### Calculated density of states near the Fermi level, density and volume per atom for crystals of space group P6_3/mmc

Here you will find calculated values of the density of states near the Fermi level, density and volume per atom for 10 crystals of space group P6_3/mmc. The calculations were done with PBE in Quantum ESPRESSO. The mean atomic mass needs no calculation. It is given by the formula of each crystal.

```
crystal  mean atomic mass (u)  DOS within 0.2 eV of the Fermi level (states/eV per atom)  density (g/cm³)  volume per atom (Å³)
AlWN2                   59.71                                                        0.3           10.419                 9.516
La3Y                   126.41                                                        1.8            5.739                36.573
Ag                     107.87                                                        0.3           10.034                17.852
CoSi                    43.51                                                        0.9            4.853                14.887
Pt2Si3                  94.88                                                        0.3            9.693                16.254
Pd2Si                   80.31                                                        0.5            9.233                14.443
Zr2AlN                  55.86                                                        0.4            5.623                16.495
Hf2InC                 120.95                                                        0.2           11.258                17.840
Mg2Sn                   55.77                                                        0.4            4.004                23.129
TiAs                    61.39                                                        0.5            5.831                17.484
```

The highest density in the table belongs to Hf2InC, at 11.258 g/cm³. The lowest belongs to Mg2Sn, at 4.004 g/cm³. Looking at the density of states near the Fermi level and the density side by side, one tends to fall as the other rises. Not every pair follows the trend. La3Y, whose density of states near the Fermi level is higher than that of Mg2Sn (1.8 states/eV per atom versus 0.4 states/eV per atom), has a density of 5.739 g/cm³, which is higher than the 4.004 g/cm³ found for Mg2Sn. Pd2Si and Zr2AlN also go against the tendency. Of the two, Pd2Si has the higher density of states near the Fermi level (0.5 states/eV per atom versus 0.4 states/eV per atom), and still its density is higher, with 9.233 g/cm³ for Pd2Si against 5.623 g/cm³ for Zr2AlN.

The densities here are likely slightly too low, since PBE usually gives volumes slightly larger than measured.